**Change in volume per atom, substitution energy and distance to the site's neighbours for tin-doped crystals**

Below are change in volume per atom, substitution energy and distance to the site's neighbours of 10 tin-doped crystals, all computed with SevenNet-l3i5 in SevenNet 0.13.0.

```
crystal     crystal structure                      defect  change in volume (%)  substitution energy (eV)  mean distance to neighbours (Å)
BPO4                      I-4  Sn-doped, cell of 30 atoms                  6.60                     5.460                             1.95
ScAlGa2N4               P-42m  Sn-doped, cell of 32 atoms                  2.79                     3.299                             2.13
Al7Ga                    Cmmm  Sn-doped, cell of 32 atoms                  2.07                     0.368                             2.99
TiTaSi4                  Amm2  Sn-doped, cell of 30 atoms                  2.05                     1.212                             2.69
Al13Os4                  C2/m  Sn-doped, cell of 34 atoms                  1.71                     1.342                             2.85
AlGaIn2As4                R3m  Sn-doped, cell of 32 atoms                  1.64                     0.877                             2.70
NbAl6Mo                P4/mmm  Sn-doped, cell of 32 atoms                  1.53                     0.799                             2.87
GaCd2AgTe4              I-42m  Sn-doped, cell of 32 atoms                  1.27                     0.615                             2.87
Zn2AlCuTe4              I-42m  Sn-doped, cell of 40 atoms                  1.17                     0.946                             2.87
In                      I-43m  Sn-doped, cell of 29 atoms                  0.25                     0.139                             3.64
```

Distance to the site's neighbours ranges from 1.95 Å for Sn-doped BPO4 to 3.64 Å for Sn-doped In. As substitution energy rises, distance to the site's neighbours mostly falls. Compare Sn-doped Al13Os4 with Sn-doped TiTaSi4. With 1.342 eV, Sn-doped Al13Os4 has the higher substitution energy (against 1.212 eV), yet its distance to the site's neighbours of 2.85 Å is larger than the 2.69 Å of Sn-doped TiTaSi4. Neutral defects only. The energies assume atoms are exchanged with the pure elements.